### Results for elemental crystals: Young's modulus and longitudinal speed of sound

CP2K 2026.2 was used with PBE+D3 to calculate the Young's modulus and longitudinal speed of sound of 7 elemental crystals. The table gives the results.

| crystal | structure | Young's modulus (GPa) | longitudinal speed of sound (km/s) |
|---|---|---|---|
| In | I4/mmm | 14.98 | 2.538 |
| Sn | I4/mmm | 23.11 | 2.871 |
| Te | P3_121 | 51.01 | 3.035 |
| Al | fcc | 95.93 | 6.902 |
| Ge | diamond | 106.53 | 4.821 |
| As | Pm-3m | 107.22 | 4.710 |
| Cu | fcc | 169.64 | 5.206 |

In most pairs of crystals, the one with the higher longitudinal speed of sound also has the higher Young's modulus. Al is an exception. Its longitudinal speed of sound is higher than that of As, 6.902 km/s against 4.710 km/s. Yet its Young's modulus is lower, 95.93 GPa against 107.22 GPa. Cu has the highest Young's modulus in the table, at 169.64 GPa. In has the lowest, at 14.98 GPa.